**Crystals of four elements: band gap and c-axis phonon-limited hole mobility at 300 K**

Calculated data: band gap and c-axis phonon-limited hole mobility at 300 K of 13 crystals of four elements. Method: r2SCAN. Program: VASP. For the mobility, the bands were fitted to HSE06 in VASP, and the electron–phonon couplings come from a GGA in Quantum ESPRESSO.

| crystal | band gap (eV) | c-axis phonon-limited hole mobility at 300 K (cm²/(V s)) |
|---|---|---|
| GaSiCN (P3m1) | 3.32 | 53.6 |
| ZrHfN2O (I4mm) | 2.19 | 0.5 |
| Al2GaAsP2 (I-4m2) | 1.85 | 168.9 |
| AlGa2InP4 (P-42m) | 1.78 | 185.5 |
| AlGa2InP4 (P-4m2) | 1.74 | 159.8 |
| YScIn2N4 (R3m) | 1.52 | 55.5 |
| HfTiN2O (I4mm) | 1.40 | 2.2 |
| AlIn2AsP2 (I-4m2) | 1.36 | 231.3 |
| AlGaBP3 (P3m1) | 1.28 | 87.7 |
| MgCdSnS3 (P3m1) | 0.91 | 52.9 |
| AlGa2InAs4 (P-4m2) | 0.87 | 270.0 |
| AlGaIn2N4 (P3m1) | 0.83 | 2.4 |
| Ga3BP2N2 (P-4m2) | 0.53 | 13.5 |

No clear trend connects band gap with c-axis phonon-limited hole mobility at 300 K for these crystals. Crystals that contain arsenic number 3. On average their c-axis phonon-limited hole mobility at 300 K is 223.4 cm²/(V s). For the remaining crystals it is 61.4 cm²/(V s).